I calculated the density, degree of spin polarisation near the Fermi level and net spin moment per atom for 7 crystals of space group P3m1 with PBEsol, using GPAW 26.7.0, and list the results below.

```
crystal   density (g/cm³)  degree of spin polarisation (%)  net moment per atom (μB)
NiCu                 9.32                            61.99                     0.212
Mn2TeS               4.46                            58.37                     2.387
Mn2PI                4.88                            38.69                     1.905
CoCuAgBi            10.45                            35.50                     0.245
VSiSnC               5.04                            35.49                     0.767
CoNiCu2              9.33                            34.93                     0.460
VSi3C4               3.58                            24.77                     0.062
```

At the top end of density is CoCuAgBi with 10.45 g/cm³. At the bottom end is VSi3C4 with 3.58 g/cm³. The net spin moment per atom and the density do not follow each other in any clear way here. The 3 crystals that contain copper have a mean density of 9.70 g/cm³, against 4.49 g/cm³ for the others.